## Electron affinity, minimum direct gap and ionisation energy of films with (11-20) faces

Here are 13 films with (11-20) faces. The columns show electron affinity, minimum direct gap and ionisation energy. These are calculated values. The method is PBE+D3(BJ), and the program is SIESTA 5.4.2. The geometries were not relaxed in this step. They had been relaxed with PBEsol before.

| crystal | crystal structure | film | electron affinity (eV) | minimum direct gap (eV) | ionisation energy (eV) |
|---|---|---|---|---|---|
| Ga2InP3(11-20) | P3m1 | 5.9 Å | 4.699 | 0.7 | 5.188 |
| In2AsP(11-20) | R3m | 6.3 Å | 4.453 | 0.8 | 4.967 |
| GaInN2(11-20) | P3m1 | 6.7 Å | 4.343 | 1.1 | 5.371 |
| CdHg4Te4Se(11-20) | R3m | 9.1 Å | 3.897 | 1.1 | 4.972 |
| Mg3ZnSe4(11-20) | R-3m | 7.6 Å | 3.628 | 1.4 | 4.987 |
| GaN(11-20) | R-3m | 9.4 Å | 3.619 | 0.6 | 4.209 |
| GaInSb2(11-20) | P3m1 | 4.4 Å | 3.540 | 1.4 | 4.899 |
| Al2GaIn2As5(11-20) | R3m | 4.1 Å | 3.496 | 1.9 | 5.274 |
| HgCdTe2(11-20) | P3m1 | 6.9 Å | 3.398 | 1.8 | 5.192 |
| MgZnO2(11-20) | R3m | 6.5 Å | 3.083 | 2.3 | 5.289 |
| Cs2SnF6(11-20) | P-3m1 | 9.4 Å | 2.604 | 5.1 | 7.722 |
| LiAlO2(11-20) | R-3m | 5.6 Å | 2.393 | 3.6 | 5.945 |
| Na3I2Br(11-20) | P-6m2 | 8.6 Å | 2.050 | 3.9 | 5.952 |

The minimum direct gap and the electron affinity tend to move in opposite directions. A larger minimum direct gap usually comes with a smaller electron affinity. GaInN2(11-20) and GaN(11-20) break this trend. GaInN2(11-20) has the larger minimum direct gap of the two, 1.1 eV against 0.6 eV. Yet its electron affinity is larger: 4.343 eV against 3.619 eV. Cs2SnF6(11-20) has the largest minimum direct gap in the table, at 5.1 eV. GaN(11-20) has the smallest, at 0.6 eV. Averages help here. The 5 crystals that contain gallium reach a mean minimum direct gap of 1.1 eV. The rest give a mean of 2.5 eV.